The table lists the electron affinity, ionisation energy and band gap of 9 films with (110) faces, calculated with PBE0@PBE in GPAW. Structures come from a prior relaxation with LDA.

| crystal | crystal structure | film | electron affinity (eV) | ionisation energy (eV) | band gap (eV) |
|---|---|---|---|---|---|
| CaF2(110) | fluorite | 20.7 Å | 0.482 | 8.863 | 8.381 |
| CsRb2Cl3(110) | – | 8 Å, Rb at the surface | 0.743 | 7.015 | 6.272 |
| BaS(110) | rock salt | 4.4 Å | 0.998 | 5.024 | 4.027 |
| SiC(110) | zinc blende | 7.7 Å, H-capped | 2.449 | 6.112 | 3.663 |
| Si4SeO7(110) | – | 12 Å, Se at the surface | 3.243 | 7.764 | 4.521 |
| GaN(110) | zinc blende | 11.0 Å | 3.341 | 6.947 | 3.606 |
| GaSb(110) | zinc blende | 17.1 Å | 3.403 | 5.055 | 1.652 |
| SiS2(110) | I-42d | 17.1 Å | 3.642 | 7.814 | 4.172 |
| CsAg2Cl3(110) | – | 8 Å, Ag at the surface | 5.503 | 8.294 | 2.791 |

The largest electron affinity in the table belongs to CsAg2Cl3(110), at 5.503 eV, and the smallest to CaF2(110), at 0.482 eV. Crystals with a larger band gap mostly have a smaller electron affinity. Si4SeO7(110) and BaS(110) run against this tendency: Si4SeO7(110) has the larger band gap (4.521 eV against 4.027 eV), yet its electron affinity is larger, 3.243 eV against 0.998 eV.